This table covers 11 crystals that contain tungsten. It shows density, volume per atom and density of states near the Fermi level. These were computed with PBEsol, using VASP. The mean atomic mass is not a calculated result. It follows from the formula.

| crystal | density (g/cm³) | volume per atom (Å³) | mean atomic mass (u) | DOS within 0.2 eV of the Fermi level (states/eV per atom) |
|---|---|---|---|---|
| LiWO3 (R-3c) | 7.6 | 10.5 | 48 | 0.27 |
| NbVWSi6 (Fmm2) | 6.8 | 13.5 | 55 | 0.32 |
| W2Si3C5 (P3m1) | 7.5 | 11.3 | 51 | 0.36 |
| NbWMo (I4mm) | 12.8 | 16.1 | 124 | 0.42 |
| HfNi4W (C2/m) | 12.8 | 12.9 | 100 | 0.49 |
| Hf2WCN2 (P3m1) | 14.3 | 11.2 | 97 | 0.50 |
| WMoN (Imma) | 13.6 | 12.0 | 98 | 0.50 |
| NbWC (R3m) | 12.3 | 13.0 | 96 | 0.59 |
| Cu2Ir2W3Mo (Pm) | 16.9 | 14.2 | 145 | 0.70 |
| TiCo4Ir2W (Amm2) | 14.4 | 12.3 | 106 | 0.79 |
| WB (WC type) | 14.3 | 11.3 | 97 | 0.84 |

Sort the crystals by density of states near the Fermi level. The density then mostly rises along the list. So a higher density of states near the Fermi level tends to go with a higher density. Compare WB with Cu2Ir2W3Mo. WB has the higher density of states near the Fermi level: 0.84 states/eV per atom against 0.70 states/eV per atom. Its density is lower, though: 14.3 g/cm³ against 16.9 g/cm³. Cu2Ir2W3Mo has the highest density, at 16.9 g/cm³. NbVWSi6 has the lowest, at 6.8 g/cm³. 3 crystals here contain molybdenum. Their mean density is 14.4 g/cm³. For the others, it is 11.2 g/cm³.